We use UPET to calculate, with PET-MAD-S 1.6, the density and lattice parameter a of 11 crystals of space group Pm-3m that contain oxygen. The table collects the results.

| crystal | density (g/cm³) | a (Å) |
|---|---|---|
| Ca4SO3 | 3.022 | 5.0927 |
| Mg3CdO4 | 4.898 | 4.3886 |
| Li8SO3 | 1.935 | 4.8820 |
| Sr3PbO | 5.848 | 5.1678 |
| Ba3PbO | 6.405 | 5.4812 |
| Na3ClO | 2.255 | 4.4594 |
| K3AuO | 3.853 | 5.2213 |
| Li8S3O | 1.744 | 5.4246 |
| Ca3SnO | 3.778 | 4.8209 |
| Li8Te3O | 3.397 | 6.0560 |
| MgCd3O4 | 7.154 | 4.6225 |

Across the table, the lattice parameter a and the density vary without a clear pattern between them. On average, the lattice parameter a is 5.4542 Å for the 3 crystals that contain lithium and 4.9068 Å for the others.